This table summarizes calculated values of outward shift of the neighbours, maximum shift of a host atom and defect formation energy for 7 indium vacancies. Each value comes from PBEsol, as implemented in GPAW 26.7.0.

| crystal | crystal structure | defect | mean outward shift of neighbours (Å) | max. shift of a host atom (Å) | defect formation energy (eV) |
|---|---|---|---|---|---|
| ScAl2InO6 | R3 | In vacancy, cell of 39 atoms | 0.13 | 0.183 | 8.20 |
| InN | zinc blende | In vacancy, cell of 31 atoms | 0.23 | 0.230 | 6.55 |
| VInC2 | R3m | In vacancy, cell of 27 atoms | 0.02 | 0.257 | 4.69 |
| AlIn3P4 | P-43m | In vacancy, cell of 31 atoms | −0.26 | 0.281 | 4.38 |
| GaInAs2 | P-4m2 | In vacancy, cell of 31 atoms | −0.37 | 0.408 | 3.12 |
| AlIn2As3 | I-4m2 | In vacancy, cell of 29 atoms | −0.39 | 0.504 | 3.36 |
| Al2InAsP2 | Imm2 | In vacancy, cell of 29 atoms | −0.33 | 0.621 | 3.49 |

At one end of the range stands the In vacancy in Al2InAsP2, with a maximum shift of a host atom of 0.621 Å, and at the other the In vacancy in ScAl2InO6, with 0.183 Å. A larger maximum shift of a host atom generally goes along with a smaller outward shift of the neighbours in this set.

An example of an exception is provided by the In vacancy in InN and the In vacancy in ScAl2InO6. The maximum shift of a host atom is larger for the In vacancy in InN (0.230 Å) than for the In vacancy in ScAl2InO6 (0.183 Å), but the outward shift of the neighbours is larger for the In vacancy in InN, at 0.23 Å against 0.13 Å. The mean maximum shift of a host atom is 0.511 Å among the 3 crystals that contain arsenic and 0.238 Å among the remaining ones. Each defect is treated as neutral, and its energy is defined relative to the pure elements, with which atoms are exchanged.